Each row holds one of 11 films that contain lanthanum. The columns give the electron affinity, surface energy, minimum direct gap and ionisation energy, calculated with PBE in CP2K.

| crystal | crystal structure | film | electron affinity (eV) | surface energy (J/m²) | minimum direct gap (eV) | ionisation energy (eV) |
|---|---|---|---|---|---|---|
| LaNbO4(001) | I4_1/a | 8.8 Å | 2.987 | 0.65 | 3.9 | 6.89 |
| LaTaO4(010) | Cmc2_1 | 7.5 Å | 2.976 | 0.66 | 3.4 | 6.35 |
| LaScO3(001) | Pnma | 5.7 Å | 2.030 | 1.13 | 3.2 | 5.27 |
| LaLuO3(001) | Pnma | 8.7 Å | 2.002 | 1.12 | 3.1 | 5.11 |
| LaYO3(11-20) | P3m1 | 9.5 Å | 1.231 | 1.08 | 3.1 | 4.05 |
| LaTaSi2O8(100) | I-4m2 | 10.4 Å | 4.144 | 0.38 | 2.9 | 7.00 |
| La2LuYO6(010) | Cm | 5.7 Å | 1.310 | 1.12 | 2.6 | 3.90 |
| LaNbSi2O8(100) | I-4m2 | 7.0 Å | 4.845 | 0.40 | 2.5 | 7.24 |
| LaCuO2(11-20) | R-3m | 7.7 Å | 1.601 | 0.70 | 2.3 | 3.80 |
| LaH3(110) | Fm-3m | 7.9 Å | 2.173 | 0.62 | 0.9 | 3.09 |
| Na2La2Sb2O(100) | Imm2 | 9.4 Å | 2.800 | 0.56 | 0.3 | 3.15 |

- Among these crystals, the surface energy is highest for LaScO3(001) (1.13 J/m²). It is lowest for LaTaSi2O8(100) (0.38 J/m²).
- In most cases, the crystal with the larger electron affinity has the lower surface energy. Some pairs break this pattern.
- Against the trend, the surface energy of LaScO3(001) is higher than that of LaYO3(11-20), at 1.13 J/m² against 1.08 J/m². This holds although the electron affinity of LaScO3(001) is larger, at 2.030 eV against 1.231 eV.
- Another exception is the pair of LaNbO4(001) and Na2La2Sb2O(100). LaNbO4(001) has the larger electron affinity, with 2.987 eV against 2.800 eV. Yet the surface energy of LaNbO4(001) is higher, with 0.65 J/m² against 0.56 J/m².